### Computed band gaps of selected crystals that contain magnesium

We calculated the band gaps of 7 crystals that contain magnesium with r2SCAN+D4, using VASP. The results are collected in the table. All structures come from a preceding relaxation carried out with r2SCAN+D3(BJ). The mean atomic mass in the table is not a result of the calculations. It follows directly from the formula.

\begin{tabular}{lrrr}
\hline
crystal & structure & band gap (eV) & mean atomic mass (u) \\
\hline
Li2MgCuF6 & P4/mmm & 0.0 & 21.57 \\
Li2MgHgF6 & P4/mmm & 0.6 & 35.28 \\
MgIn2S4 & P6\_3mc & 1.0 & 54.60 \\
MgGa2SiO6 & P-6m2 & 1.4 & 28.78 \\
MgCdH4O4 & C2/m & 3.1 & 20.47 \\
MgI2 & P4\_2/nmc & 4.0 & 92.70 \\
Li2MgZnF6 & P4/mmm & 4.1 & 21.76 \\
\hline
\end{tabular}

We see no clear connection between the mean atomic mass and the band gap of these crystals. Of the crystals in the table, Li2MgZnF6 has the largest band gap (4.1 eV) and Li2MgCuF6 the smallest (0.0 eV).